The table lists the formation energy and degree of spin polarisation near the Fermi level of 17 crystals of space group I4/mmm, calculated with PBE in Quantum ESPRESSO 7.5.

| crystal | formation energy (eV/atom) | degree of spin polarisation (%) |
|---|---|---|
| CsMn2Bi2 | 0.09 | 11.9 |
| MnNi2 | 0.00 | 13.0 |
| TiAl2Co2 | −0.33 | 21.0 |
| Fe2Pd3Pt2 | −0.09 | 35.9 |
| Fe3Ni2 | −0.05 | 42.3 |
| Fe3Pt2 | −0.12 | 48.5 |
| Fe5Cu3 | 0.13 | 53.5 |
| Fe3Pd2 | −0.06 | 56.7 |
| CoCu2 | 0.13 | 63.3 |
| Fe2Ni3Pt2 | −0.07 | 68.1 |
| Co3Pd2 | 0.03 | 69.9 |
| Co2NiCu | 0.11 | 73.2 |
| SrCaCr2O4 | −2.11 | 75.5 |
| Ni5Au3 | 0.13 | 76.0 |
| Co2NiAg | 0.34 | 76.9 |
| Ni2Pd | 0.03 | 78.0 |
| Sr2VO4 | −2.76 | 83.2 |

Among these crystals, the degree of spin polarisation near the Fermi level of Sr2VO4 is highest, at 83.2 %. That of CsMn2Bi2 is lowest, at 11.9 %. Knowing the degree of spin polarisation near the Fermi level of a crystal in this table says little about its formation energy.